This table holds calculated volume per atom and density for 14 crystals of space group P-6m2. The method was PET-OMAD-S, run in UPET. Mean atomic mass depends only on the formula. It is not a result of the calculations.

```
crystal	volume per atom (Å³)	mean atomic mass (u)	density (g/cm³)
LiCo6P4	10.82	44.0	6.76
ZrCo6Si3Ge3	12.25	57.5	7.79
ZrHf	22.08	134.9	10.14
Y2ScAlO6	12.49	34.6	4.60
Al3InAg4	17.04	78.4	7.64
ZrTaN2	11.02	75.0	11.31
SiGeO4	18.92	27.5	2.41
Ti2BrN	13.23	47.4	5.95
Ni4GeSn	12.47	71.0	9.45
Mn6PdIr	11.32	78.5	11.52
HfNb3N4	10.66	64.2	9.99
ZrNbN2	11.04	53.0	7.98
In2Ag3Au	18.58	125.0	11.18
Ni3Cu3Sn2	13.02	75.5	9.63
```

Crystals with a higher mean atomic mass mostly have a higher density as well. Al3InAg4 is an exception. Its mean atomic mass is higher than that of HfNb3N4, 78.4 u against 64.2 u. Yet its density is lower, 7.64 g/cm³ against 9.99 g/cm³. Al3InAg4 has the heavier atoms, yet it is the less dense of the two. Its atoms take up more room: 17.04 Å³ per atom against 10.66 Å³ for HfNb3N4. That accounts for it, since density is mean atomic mass over volume per atom. The tendency fails for ZrHf and ZrTaN2 too. With 134.9 u against 75.0 u, ZrHf has the higher mean atomic mass. Its density, 10.14 g/cm³, is lower than the 11.31 g/cm³ found for ZrTaN2. The heavier atoms belong to ZrHf. So does the lower density. More room per atom explains this: 22.08 Å³ for ZrHf, 11.02 Å³ for ZrTaN2. Density equals mean atomic mass over volume per atom. Mn6PdIr has the highest density in the table, at 11.52 g/cm³. SiGeO4 has the lowest, at 2.41 g/cm³.